**Calculated substitution energy and gap between filled and empty levels for selenium-doped crystals**

The table lists the substitution energy and gap between filled and empty levels of 11 selenium-doped crystals, as calculated with PBEsol in the unnamed plane-wave code.

| crystal | crystal structure | defect | substitution energy (eV) | gap between filled and empty levels (eV) |
|---|---|---|---|---|
| CuCSN | R3m | Se-doped, cell of 32 atoms | 0.6 | 2.045 |
| NbP | I4_1md | Se-doped, cell of 36 atoms | 0.5 | 0.000 |
| MgTe | NiAs type | Se-doped, cell of 48 atoms | -0.6 | 0.892 |
| ZnAl2O4 | spinel | Se-doped, cell of 56 atoms | 9.6 | 0.000 |
| Ca2SiO4 | I4/mmm | Se-doped, cell of 35 atoms | 7.5 | 3.838 |
| ZnCd2Hg3Te3S3 | Cm | Se-doped, cell of 36 atoms | -0.1 | 0.000 |
| CdCu2SiTe4 | I-42m | Se-doped, cell of 32 atoms | -0.3 | 0.339 |
| Ti4Bi2O11 | C2/m | Se-doped, cell of 34 atoms | 5.1 | 2.001 |
| InN | wurtzite | Se-doped, cell of 48 atoms | 3.6 | 0.000 |
| MgTi2O5 | Cmcm | Se-doped, cell of 48 atoms | 5.9 | 1.741 |
| YN | rock salt | Se-doped, cell of 54 atoms | 1.2 | 0.000 |

For the 4 crystals that contain oxygen, the gap between filled and empty levels averages 1.895 eV. The remaining crystals average 0.468 eV. No systematic connection between the gap between filled and empty levels and the substitution energy can be made out from the values listed. With atoms exchanged with the pure elements as reference, the energies of the neutral defects are given.